This table holds calculated formation energy and volume per atom for 15 crystals of space group R-3m that contain nitrogen. The method was MACE-MPA-0, run in MACE 0.3.16. Unlike the other values, the mean atomic mass is simply worked out from the formula.

| crystal | mean atomic mass (u) | formation energy (eV/atom) | volume per atom (Å³) |
|---|---|---|---|
| Ba2N | 96.2 | -0.434 | 35.88 |
| ZrHfN2 | 74.4 | -1.794 | 11.95 |
| Sr2N | 63.1 | -0.591 | 29.77 |
| MgIn2N2 | 56.4 | -0.205 | 15.09 |
| ZrRuN2 | 55.1 | -0.619 | 10.88 |
| Zr2Nb3N5 | 53.1 | -1.275 | 11.48 |
| SrZrN2 | 51.7 | -1.340 | 14.71 |
| Cr3GeN | 48.5 | -0.254 | 10.92 |
| Nb3CrN4 | 48.3 | -0.813 | 10.31 |
| YGa3N4 | 44.3 | -0.341 | 10.93 |
| Sc3Ga2N5 | 34.4 | -1.163 | 10.76 |
| Ti3N2 | 34.3 | -1.510 | 11.25 |
| Ca2N | 31.4 | -0.793 | 23.49 |
| Ti4VN5 | 31.2 | -1.622 | 9.34 |
| Si5GeN8 | 23.2 | -0.818 | 8.74 |

Ba2N has the largest volume per atom in the table, at 35.88 Å³. Si5GeN8 has the smallest volume per atom, at 8.74 Å³. On the whole, a crystal with a higher mean atomic mass also has a larger volume per atom. This is a tendency, not a law. ZrRuN2 is an exception. Its mean atomic mass is higher than that of Ca2N (55.1 u against 31.4 u). Yet its volume per atom is smaller: 10.88 Å³ against 23.49 Å³. A near match in mean atomic mass (31.4 u for Ca2N, 31.2 u for Ti4VN5) does not mean a near match in volume per atom. Here it is 23.49 Å³ against 9.34 Å³. The series Ca2N 23.49 Å³, Sr2N 29.77 Å³, Ba2N 35.88 Å³ changes one element at a time, down a single group. The volume per atom grows steadily along it.